## Computed density of states near the Fermi level and Fermi velocity for a set of crystals of three elements

This step of the workflow collects the density of states near the Fermi level and Fermi velocity of 6 crystals of three elements, each calculated with PBE+D3(BJ) using VASP. The crystal structures used here were relaxed beforehand with PBE.

| crystal | DOS within 0.2 eV of the Fermi level (states/eV per atom) | mean Fermi velocity (×10⁵ m/s) |
|---|---|---|
| AuSbTe2 (R3m) | 0.599 | 8.07 |
| GaInP2 (R-3m) | 0.560 | 6.66 |
| GaAlAs2 (P4/mmm) | 0.527 | 6.49 |
| Mg2ZnAg (Heusler) | 0.285 | 12.44 |
| AlCuAg (I4mm) | 0.231 | 10.92 |
| SiGe2C (P3m1) | 0.151 | 4.00 |

The values in the table do not show any clear tendency linking the density of states near the Fermi level with the Fermi velocity.